For 14 films with (111) faces, we calculated work function, density of states near the Fermi level and mean nearest-neighbour distance with LDA as implemented in VASP, and the results are collected below.

```
crystal       crystal structure                     film  work function (eV)  DOS within 0.2 eV of the Fermi level (states/eV per atom)  mean nearest-neighbour distance (Å)
Al3Co(111)                    –  11 Å, Al at the surface               4.444                                                      0.464                                2.533
RhRu2(111)                    –  13 Å, Rh at the surface               5.342                                                      1.142                                2.615
NiRu2(111)                    –  13 Å, Ni at the surface               5.075                                                      1.471                                2.538
Au3Pt2(111)                   –  12 Å, Pt at the surface               6.177                                                      0.514                                2.808
Au(111)                       –  12 Å, Au at the surface               5.637                                                      0.304                                2.860
In2Au(111)                    –  11 Å, In at the surface               4.383                                                      0.422                                2.803
PdRu2(111)                    –  13 Å, Pd at the surface               5.313                                                      1.197                                2.598
LuMg3(111)                    –  10 Å, Lu at the surface               3.742                                                      0.809                                3.100
W(111)                      bcc                    7.4 Å               4.602                                                      0.816                                2.560
NiSi2(111)             fluorite                    6.2 Å               4.696                                                      0.441                                2.294
Ni(111)                     fcc                    4.0 Å               5.451                                                      1.929                                2.382
LiLuMg6(111)                  –  10 Å, Li at the surface               3.691                                                      0.690                                3.053
CoSi2(111)             fluorite                   15.3 Å               5.270                                                      0.458                                2.277
FeNi3(111)           Cu3Au type                    6.0 Å               5.443                                                      1.055                                2.411
```

There is no obvious pattern linking the work function to the mean nearest-neighbour distance in these results.